Listed are 10 crystals that contain iridium with their maximum zone-centre phonon frequency without LO shift, minimum optical phonon frequency, mean nearest-neighbour distance and Fermi velocity, all calculated with PBE as implemented in Quantum ESPRESSO.

| crystal | structure | max. phonon at Γ, no LO shift (cm⁻¹) | min. optical phonon at Γ (cm⁻¹) | mean nearest-neighbour distance (Å) | mean Fermi velocity (×10⁵ m/s) |
|---|---|---|---|---|---|
| LiZn2Ir | Heusler | 371.1 | 158 | 2.61 | 8.843 |
| LiGa2Ir | Heusler | 364.7 | 137 | 2.64 | 7.788 |
| LiAl2Ir | Heusler | 433.7 | 201 | 2.62 | 7.659 |
| TaIr3 | Cu3Au type | 171.4 | 122 | 2.77 | 5.957 |
| NbCo2Ir | P4/mmm | 230.0 | 144 | 2.64 | 3.185 |
| TaCo2Ir | P4/mmm | 235.5 | 123 | 2.64 | 3.107 |
| CoIrSi2 | P4/mmm | 432.3 | 79 | 2.46 | 3.100 |
| Co2Ir | I4/mmm | 268.5 | 127 | 2.52 | 3.032 |
| Co2IrMo | P4/mmm | 220.3 | 115 | 2.61 | 2.856 |
| Co2NiIr | P4/mmm | 245.3 | 116 | 2.52 | 2.574 |

Among these crystals, the highest Fermi velocity belongs to LiZn2Ir and the lowest Fermi velocity to Co2NiIr. The Fermi velocity tends to follow the minimum optical phonon frequency: a higher minimum optical phonon frequency usually comes with a higher Fermi velocity.

The tendency does not hold for Co2Ir and TaIr3. With a higher minimum optical phonon frequency (127 cm⁻¹ against 122 cm⁻¹), Co2Ir still has a lower Fermi velocity (3.032 ×10⁵ m/s against 5.957 ×10⁵ m/s). The mean Fermi velocity is 8.097 ×10⁵ m/s for the 3 crystals that contain lithium and 3.402 ×10⁵ m/s for all others.